**Computed volume per atom, band gap and lattice parameter c for crystals of space group Pbam**

Each of the 7 crystals of space group Pbam below is given with its volume per atom, band gap and lattice parameter c. These were calculated with PBE in GPAW.

| crystal | volume per atom (Å³) | band gap (eV) | c (Å) |
|---|---|---|---|
| Sr2HfO4 | 15.223 | 3.47 | 3.3786 |
| Se | 25.402 | 0.00 | 2.7982 |
| Nb2S5 | 27.793 | 0.32 | 4.0207 |
| Nb2O5 | 17.628 | 2.51 | 3.5746 |
| KCO2 | 15.001 | 2.78 | 3.4992 |
| Ta2S5 | 27.407 | 0.53 | 4.0206 |
| Ta2O5 | 17.938 | 2.94 | 3.6129 |

Of these crystals, Nb2S5 has the largest volume per atom, at 27.793 Å³. KCO2 has the smallest volume per atom, at 15.001 Å³. Crystals with a larger volume per atom mostly have a smaller band gap. An exception is Sr2HfO4. It has a larger volume per atom than KCO2 (15.223 Å³ and 15.001 Å³), yet a larger band gap (3.47 eV and 2.78 eV). The table can be split by whether the crystals contain oxygen. The 4 that do have a mean volume per atom of 16.447 Å³. The others have a mean of 26.867 Å³.